This entry covers 12 point defects in crystals that contain nickel. Their change in volume per atom, maximum atomic spin moment and density of states near the Fermi level come from PBEsol calculations run in VASP 6.6.1.

```
crystal,crystal structure,defect,change in volume (%),max. spin moment of an atom (μB),DOS within 0.4 eV of the Fermi level (states/eV per atom)
MnNi,CsCl type,6.25% Pt,1.49,3.45,0.79
NiCu3,Cu3Au type,4.17% Mn,0.48,3.36,0.50
Fe3Co2Ni7,Pmm2,14.3% Pt,4.27,2.87,0.84
FeNi6Pt,P4/mmm,8.33% Au,4.15,2.82,1.15
FeNiPt,P3m1,25% Ga,-1.40,2.69,0.96
FeNi2,I4/mmm,20% Co,-0.43,2.58,1.01
MnAl4Ni3,P4/mmm,12.5% Ge,0.31,2.07,0.45
BaNiS2,P4/nmm,12.5% Fe,0.22,1.93,0.53
Ni,fcc,3.7% W,1.69,0.58,1.47
CoNi3B2,Fmm2,16.7% Cu,1.05,0.38,0.71
NiCu9,P-6m2,11.1% Ag,5.70,0.10,0.46
Fe2CoNiB4,Pm,25% Ga,3.53,0.00,0.48
```

Knowing the maximum atomic spin moment of a crystal in this table tells you little about its change in volume per atom. Of all the crystals listed, NiCu9 with 11.1% Ag comes out with the largest change in volume per atom (5.70 %), while FeNiPt with 25% Ga has the smallest (-1.40 %).